A comparison of formation energy, density, lattice parameter a and density of states near the Fermi level across crystals of space group P4mm that contain carbon

Calculations with PBEsol in the unnamed plane-wave code provide the formation energy, density, lattice parameter a and density of states near the Fermi level of the 9 crystals of space group P4mm that contain carbon shown in the table below.

```
crystal    formation energy (eV/atom)  density (g/cm³)  a (Å)  DOS within 0.2 eV of the Fermi level (states/eV per atom)
Ti3VCN3                       −1.5106            5.600   2.97                                                        0.5
TiVCN                         −1.1376            5.708   2.95                                                        0.5
Ti3SiCN3                      −1.2418            5.132   2.96                                                        0.3
LuFeBC                        −0.2334            9.380   3.43                                                        0.6
Ti2Nb2CN3                     −1.3852            6.902   3.06                                                        0.4
TiMoCN                        −0.8074            7.204   3.02                                                        0.5
Hf2Nb2CN3                     −1.3933           11.131   3.15                                                        0.3
TiTaNb2C4                     −0.7445            8.934   3.13                                                        0.3
Nb2Si2CN                      −0.3583            6.502   3.14                                                        0.3
```

Crystals with a higher density tend, on the whole, to have a larger lattice parameter a as well. TiMoCN departs from this tendency. Its density is higher than that of Nb2Si2CN (7.204 g/cm³ against 6.502 g/cm³), yet its lattice parameter a is smaller (3.02 Å against 3.14 Å). A mean lattice parameter a of 3.02 Å is found for the 6 crystals that contain titanium, as against 3.24 Å for the rest of the table. These calculations leave open whether each crystal can be prepared. Some of the structures considered are known only on paper.